What you see in the table are the density and effective electron mass of 8 crystals that contain oxygen, calculated with LDA+U using SIESTA.

```
crystal     structure  density (g/cm³)  electron mass (mₑ)
HfTi2Pb3O9       P4mm            9.130                0.82
VCrCl2O2         Pmm2            3.656                2.29
ZrZnO3            R-3            6.062                2.24
SrCaTiPbO6        I-4            6.307                0.41
TiMn2SnO6          R3            5.579                1.03
TiSn2Pb3O9         Pm            8.834                0.37
LiTiSnSbO6         R3            5.629                1.01
NbBiO4       I4_1/amd            6.546                0.47
```

If you scan the effective electron mass column, the top value belongs to VCrCl2O2 with 2.29 mₑ and the bottom value to TiSn2Pb3O9 with 0.37 mₑ. Roughly speaking, the crystals with the larger effective electron mass are the ones with the lower density, though there are exceptions. HfTi2Pb3O9 and SrCaTiPbO6 go against the trend. HfTi2Pb3O9 has the larger effective electron mass of the two (0.82 mₑ versus 0.41 mₑ), but its density of 9.130 g/cm³ is higher than the 6.307 g/cm³ we get for SrCaTiPbO6.